### Crystals of two elements: net spin moments per atom

Below are net spin moments per atom for 12 crystals of two elements. The values come from WC calculations run in FLEUR. Before these calculations, all structures had been relaxed with PBEsol. The formula alone gives the mean atomic mass. It is not an output of the calculations.

```json
[
  {"crystal": "Gd2O3 (P-4m2)", "mean atomic mass (u)": 72.5, "net moment per atom (μB)": 2.800},
  {"crystal": "CoNi (P4/mmm)", "mean atomic mass (u)": 58.8, "net moment per atom (μB)": 1.147},
  {"crystal": "HfFe2 (cubic Laves)", "mean atomic mass (u)": 96.7, "net moment per atom (μB)": 0.983},
  {"crystal": "MnB (Cmcm)", "mean atomic mass (u)": 32.9, "net moment per atom (μB)": 0.786},
  {"crystal": "ErMg2 (P6_3/mmc)", "mean atomic mass (u)": 72.0, "net moment per atom (μB)": 0.784},
  {"crystal": "TiCl2 (fluorite)", "mean atomic mass (u)": 39.6, "net moment per atom (μB)": 0.667},
  {"crystal": "NiPt2 (I4/mmm)", "mean atomic mass (u)": 149.6, "net moment per atom (μB)": 0.451},
  {"crystal": "ZnCo (CsCl type)", "mean atomic mass (u)": 62.2, "net moment per atom (μB)": 0.298},
  {"crystal": "TiTa2 (cubic Laves)", "mean atomic mass (u)": 136.6, "net moment per atom (μB)": 0.256},
  {"crystal": "CoSi (CsCl type)", "mean atomic mass (u)": 43.5, "net moment per atom (μB)": 0.247},
  {"crystal": "VBe12 (I4/mmm)", "mean atomic mass (u)": 12.2, "net moment per atom (μB)": 0.029},
  {"crystal": "NdGa3 (Cu3Au type)", "mean atomic mass (u)": 88.4, "net moment per atom (μB)": 0.000}
]
```

Gd2O3 has the largest net spin moment per atom in the table, 2.800 μB. NdGa3 has the smallest, 0.000 μB. Sorting by mean atomic mass does not bring out any clear order in net spin moment per atom. Nearly equal mean atomic mass (72.5 u for Gd2O3, 72.0 u for ErMg2) comes here with clearly different net spin moment per atom, 2.800 μB against 0.784 μB.